# Table of density of states near the Fermi level and change in volume per atom for point defects in crystals that contain nickel

For 12 point defects in crystals that contain nickel, the density of states near the Fermi level and change in volume per atom were calculated with PBE using Quantum ESPRESSO, and the results are collected below.

```json
[
  {"crystal": "Al3Ni2", "crystal structure": "R-3m", "defect": "25% Pd", "DOS within 0.4 eV of the Fermi level (states/eV per atom)": 0.6, "change in volume (%)": 3.89},
  {"crystal": "AlTlNi6N2", "crystal structure": "P4/mmm", "defect": "16.7% Zn", "DOS within 0.4 eV of the Fermi level (states/eV per atom)": 0.6, "change in volume (%)": 6.49},
  {"crystal": "Ni7Pt", "crystal structure": "Fm-3m", "defect": "Al-doped, cell of 32 atoms", "DOS within 0.4 eV of the Fermi level (states/eV per atom)": 1.5, "change in volume (%)": 0.38},
  {"crystal": "AlNi", "crystal structure": "CsCl type", "defect": "Zn-doped, cell of 32 atoms", "DOS within 0.4 eV of the Fermi level (states/eV per atom)": 0.4, "change in volume (%)": 1.29},
  {"crystal": "Ni2Ge", "crystal structure": "P6_3/mmc", "defect": "8.33% Cd", "DOS within 0.4 eV of the Fermi level (states/eV per atom)": 0.6, "change in volume (%)": 1.44},
  {"crystal": "NiCu6Pt", "crystal structure": "P4/mmm", "defect": "Ga-doped, cell of 32 atoms", "DOS within 0.4 eV of the Fermi level (states/eV per atom)": 0.4, "change in volume (%)": 0.99},
  {"crystal": "Ti2NiPtSi4", "crystal structure": "Pm", "defect": "25% Bi", "DOS within 0.4 eV of the Fermi level (states/eV per atom)": 0.7, "change in volume (%)": 12.59},
  {"crystal": "Ni5Te8", "crystal structure": "P-3m1", "defect": "Zn-doped, cell of 26 atoms", "DOS within 0.4 eV of the Fermi level (states/eV per atom)": 0.6, "change in volume (%)": 0.57},
  {"crystal": "NiRuSi4", "crystal structure": "Cmmm", "defect": "Pt-doped, +3% biaxial strain in the (110) plane, cell of 24 atoms", "DOS within 0.4 eV of the Fermi level (states/eV per atom)": 0.3, "change in volume (%)": 0.65},
  {"crystal": "Ni5Pt2IrSi4", "crystal structure": "P3m1", "defect": "20% Ag", "DOS within 0.4 eV of the Fermi level (states/eV per atom)": 0.4, "change in volume (%)": 4.01},
  {"crystal": "LaNiBN", "crystal structure": "P4/nmm", "defect": "25% F", "DOS within 0.4 eV of the Fermi level (states/eV per atom)": 0.5, "change in volume (%)": 2.52},
  {"crystal": "NiPtGe", "crystal structure": "I-4m2", "defect": "20% Zn", "DOS within 0.4 eV of the Fermi level (states/eV per atom)": 0.4, "change in volume (%)": 2.29}
]
```

Al-doped Ni7Pt sits at the bottom of the change in volume per atom range with 0.38 %, and Ti2NiPtSi4 with 25% Bi at the top with 12.59 %. Compared across the table, change in volume per atom and density of states near the Fermi level follow no evident pattern. For the 3 crystals that contain silicon, the mean change in volume per atom comes to 5.75 %. The other crystals average 2.21 %.